Below are band gaps for 8 crystals that contain cadmium. The values come from r2SCAN+rVV10 calculations run in VASP. The crystal structures were relaxed beforehand with PBE+D3(BJ). Unlike the other columns, the mean atomic mass needs no calculation. The formula fixes it.

```
crystal   structure  band gap (eV)  mean atomic mass (u)
CdO       rock salt          0.000                 64.20
CdTe      NiAs type          0.000                120.00
CdSn5O6        Pmm2          0.000                 66.83
MgCdAsCl       P3m1          0.000                 61.77
CdI2           R-3m          2.660                122.07
CdGeCl6          R3          2.846                 49.72
CdF2         rutile          3.443                 50.14
MgCdCl4        C2/m          4.549                 46.42
```

Similar mean atomic mass does not mean similar band gap. For CdTe and CdI2, the mean atomic mass is 120.00 u and 122.07 u, the band gap 0.000 eV and 2.660 eV. The table shows a tendency: a higher mean atomic mass goes mostly with a smaller band gap. CdI2 and CdO go against this. CdI2 has the higher mean atomic mass (122.07 u against 64.20 u), yet its band gap is larger: 2.660 eV against 0.000 eV.